The rows hold 13 crystals that contain nitrogen. Their minimum direct gap, density and mean nearest-neighbour distance are calculated values, obtained with vdW-DF-C09 in SIESTA. Mean atomic masses follow from the formulas. They are not results of the calculations.

| crystal | minimum direct gap (eV) | mean atomic mass (u) | density (g/cm³) | mean nearest-neighbour distance (Å) |
|---|---|---|---|---|
| LiH2N (I-4) | 3.412 | 5.74 | 1.22 | 1.3107 |
| NaN3 (C2/m) | 4.303 | 16.25 | 1.96 | 1.5151 |
| BN (R3m) | 4.584 | 12.41 | 2.44 | 1.4582 |
| AlBN2 (P-6m2) | 3.037 | 16.45 | 2.58 | 1.6711 |
| TiSiN2O (Cc) | 2.596 | 23.99 | 2.85 | 1.7221 |
| BN (wurtzite) | 8.322 | 12.41 | 3.45 | 1.5683 |
| ZrNCl (R-3m) | 2.079 | 46.89 | 4.57 | 2.3324 |
| Ge2N2O (Cmc2_1) | 2.759 | 37.85 | 4.62 | 1.8205 |
| ZnSiN2 (R3m) | 0.710 | 30.37 | 4.77 | 1.7885 |
| Al2GaInN4 (Pmm2) | 0.541 | 36.82 | 4.86 | 1.8752 |
| LiZnN (half-Heusler) | 0.602 | 28.78 | 4.95 | 2.1110 |
| HfGe5N8 (Pm) | 1.384 | 46.69 | 5.82 | 1.8689 |
| GaN (wurtzite) | 1.786 | 41.87 | 5.99 | 1.9586 |

Where the minimum direct gap is larger, the mean nearest-neighbour distance is mostly smaller. Compare BN (wurtzite) with LiH2N. The minimum direct gap is 8.322 eV for BN (wurtzite) and 3.412 eV for LiH2N. The mean nearest-neighbour distance is 1.5683 Å and 1.3107 Å. So BN (wurtzite) has the larger minimum direct gap and yet the larger mean nearest-neighbour distance.